### Calculated net spin moment per atom and formation energy for crystals that contain nickel

Below you'll find the net spin moment per atom and formation energy of 6 crystals that contain nickel. Everything was calculated in GPAW 26.7.0 at the r2SCAN level. Just to be clear, the mean atomic mass comes from the formula, not from the calculations.

```
crystal      structure  net moment per atom (μB)  mean atomic mass (u)  formation energy (eV/atom)
Al4Co2Ni            Cm                      0.21                 40.64                     -0.4290
CoNi6Pd         P4/mmm                      0.85                 64.69                      0.0133
ZrNiO3             R3c                      0.00                 39.58                     -2.6512
Fe5Ni2Pd2Pt       P4mm                      1.78                 80.45                     -0.1315
NiWPb2O6          I4/m                      0.20                 75.29                     -1.6980
ScNi5           P6/mmm                      0.32                 56.40                     -0.2676
```

Of all the crystals listed, Fe5Ni2Pd2Pt comes out with the largest net spin moment per atom, 1.78 μB, while ZrNiO3 has the smallest, 0.00 μB. Roughly speaking, crystals with a larger net spin moment per atom tend to have a higher formation energy too. Fe5Ni2Pd2Pt and CoNi6Pd don't follow the trend. The net spin moment per atom of Fe5Ni2Pd2Pt is 1.78 μB, that of CoNi6Pd 0.85 μB, yet Fe5Ni2Pd2Pt has the lower formation energy: -0.1315 eV/atom against 0.0133 eV/atom.